### Band gaps of crystals that contain bromine

I run PBE+D3(BJ) calculations in GPAW for 14 crystals that contain bromine, and the table shows the resulting band gaps. For the structures, I rely on relaxations done with PBEsol before the present calculations. Unlike the other columns, the mean atomic mass follows directly from the formula.

```
crystal                     mean atomic mass (u)  band gap (eV)
Bi3Se4Br (C2/m)                              128          0.980
AuSbAsBr (R3m)                               118          0.000
CsPbBr3 (Amm2)                               116          1.686
CsPbBr3 (cubic perovskite)                   116          1.491
CsPbBr3 (Pnma)                               116          2.825
Cs2InAuBr6 (P4/mmm)                          106          0.000
Cs2SI3Br3 (R3m)                              102          0.833
CsSnBr3 (cubic perovskite)                    98          0.322
Cs2AgSbBr6 (Fm-3m)                            97          0.697
Cd2AsBr (P3m1)                                95          0.000
CsKSI3Br3 (R3m)                               92          0.705
Ag5IBrCl3 (Imm2)                              85          0.684
K2SI3Br3 (R3m)                                81          0.579
CaBr2 (Pnnm)                                  67          4.544
```

Here the band gap and the mean atomic mass seem unrelated, at least in any way the table makes clear. The mean band gap is 2.001 eV among the crystals that contain lead (there are 3) and 0.849 eV among the others. The mean atomic mass hardly separates AuSbAsBr (118 u) from CsPbBr3 (Pnma) (116 u), while the band gap does: 0.000 eV for AuSbAsBr, 2.825 eV for CsPbBr3 (Pnma).